# Calculated band gap, mean nearest-neighbour distance and lattice parameter c of crystals of space group R-3c

Each row gives one of 6 crystals of space group R-3c. The columns hold the band gap, mean nearest-neighbour distance and lattice parameter c, as calculated with RPBE in GPAW.

| crystal | band gap (eV) | mean nearest-neighbour distance (Å) | c (Å) |
|---|---|---|---|
| CdCO3 | 2.6 | 1.52 | 17.05 |
| ScBO3 | 4.1 | 1.55 | 15.68 |
| ZnCO3 | 3.5 | 1.48 | 15.60 |
| In2O3 | 0.9 | 2.17 | 14.90 |
| Al2O3 | 5.6 | 1.89 | 13.26 |
| YAlO3 | 5.1 | 1.99 | 12.89 |

CdCO3 has the largest lattice parameter c in the table, at 17.05 Å. YAlO3 has the smallest, at 12.89 Å. A larger lattice parameter c usually goes with a smaller mean nearest-neighbour distance here. This is a tendency, not a strict rule. CdCO3 and ZnCO3 do not fit the tendency. The lattice parameter c is 17.05 Å for CdCO3 and 15.60 Å for ZnCO3. The mean nearest-neighbour distance is 1.52 Å for CdCO3 and 1.48 Å for ZnCO3, so the mean nearest-neighbour distance of CdCO3 is larger.

Measured band gaps are usually larger than those from RPBE.